Using UPET at the PET-OMAD-S level, I obtained the distance to the site's neighbours and change in volume per atom for 15 point defects in crystals that contain ruthenium, as tabulated below.

| crystal | crystal structure | defect | mean distance to neighbours (Å) | change in volume (%) |
|---|---|---|---|---|
| Al4CuRu | R-3m | Si-doped, cell of 24 atoms | 2.736 | -1.39 |
| ZrRuAs | P-62m | Ta-doped, cell of 27 atoms | 3.010 | -0.79 |
| PtRu3 | Pmm2 | 25% Zn | 2.678 | -0.75 |
| LaAl2Ru2B | P4/mmm | 25% C | 2.028 | -0.69 |
| RuB2 | Pmmn | C-doped, cell of 24 atoms | 1.761 | -0.52 |
| ZrRuP | Pnma | 12.5% Hf | 2.836 | -0.24 |
| YRu3B2 | Cmmm | Zr-doped, −1.6% biaxial strain in the (10-10) plane, cell of 36 atoms | 3.091 | -0.22 |
| Al3Ru2 | I4/mmm | 16.7% Ga | 2.770 | 0.13 |
| Pt3Ru2 | R-3m | Au-doped, cell of 35 atoms | 2.785 | 0.36 |
| Rh3Ru7 | P-6m2 | 11.1% Pt | 2.701 | 0.39 |
| Ru | hcp | 2.78% Ag | 2.708 | 0.54 |
| RuWN | P4/nmm | 25% C | 2.130 | 0.54 |
| PdRuSi4 | R-3m | 3.57% As | 2.715 | 0.72 |
| RuO2 | P4_2/mnm | F-doped, cell of 24 atoms | 2.075 | 0.90 |
| Al3CoNiRu | P3m1 | Pb-doped, cell of 36 atoms | 2.757 | 2.57 |

In these data, knowing the change in volume per atom of a crystal says little about its distance to the site's neighbours. In terms of change in volume per atom, Pb-doped Al3CoNiRu (2.57 %) and Si-doped Al4CuRu (-1.39 %) mark the two ends of the set.